Table of formation energy, density and mean nearest-neighbour distance for crystals that contain hafnium

The table lists the formation energy, density and mean nearest-neighbour distance of 8 crystals that contain hafnium, calculated with PBEsol in the unnamed plane-wave code.

```
crystal            formation energy (eV/atom)  density (g/cm³)  mean nearest-neighbour distance (Å)
Hf2NbN3 (I4/mmm)                      −1.6534           12.217                                2.195
Zr3HfPb8 (Cm)                         −0.0802           11.872                                3.068
HfMn3Fe3Ge6 (P2)                      −0.3413            9.143                                2.487
Hf2TiO6 (P-3m1)                       −3.2723            9.084                                2.105
Hf6Ge7Pb2C (P3m1)                      0.1256            8.505                                2.557
HfNb3O8 (R-3m)                        −2.6764            7.941                                2.117
HfZn3AlGa2 (C2/m)                     −0.1776            7.348                                2.740
HfTiMo2Si8 (Pm)                       −0.4345            6.150                                2.490
```

The highest formation energy belongs to Hf6Ge7Pb2C, the lowest to Hf2TiO6. Crystals with a larger mean nearest-neighbour distance mostly have a higher formation energy. Compare Zr3HfPb8 and Hf6Ge7Pb2C: the mean nearest-neighbour distance is 3.068 Å against 2.557 Å, the formation energy −0.0802 eV/atom against 0.1256 eV/atom, so Zr3HfPb8 combines a larger mean nearest-neighbour distance with a formation energy that is lower.